The table below lists the density of states near the Fermi level and formation energy of 12 crystals of space group Pm that contain platinum, calculated with PBE in GPAW 26.7.0.

| crystal | DOS within 0.2 eV of the Fermi level (states/eV per atom) | formation energy (eV/atom) |
|---|---|---|
| Pd3PtSi2Ge2 | 0.30 | -0.50 |
| Ti3PtSi4 | 0.64 | -0.58 |
| Zn3Ga2Pt3 | 0.32 | -0.45 |
| NiPt2IrSi4 | 0.26 | -0.62 |
| Fe4CoNi4Pt | 0.77 | -0.06 |
| Pd2Pt2SiGe3 | 0.28 | -0.50 |
| PdPtTe2Se2 | 0.41 | -0.34 |
| Pt4Si3Ge | 0.24 | -0.59 |
| CoNi2PtSi4 | 0.28 | -0.55 |
| NiPtIr2Si4 | 0.24 | -0.64 |
| Ga2Hg3Pt3 | 0.37 | -0.20 |
| PdPt3Si3Ge | 0.25 | -0.57 |

In most cases, the crystals whose density of states near the Fermi level is higher are also those whose formation energy is higher. Not every pair fits. Take Ti3PtSi4 (density of states near the Fermi level 0.64 states/eV per atom, formation energy -0.58 eV/atom) and Pd3PtSi2Ge2 (density of states near the Fermi level 0.30 states/eV per atom, formation energy -0.50 eV/atom): Ti3PtSi4 has the higher density of states near the Fermi level, yet its formation energy is lower.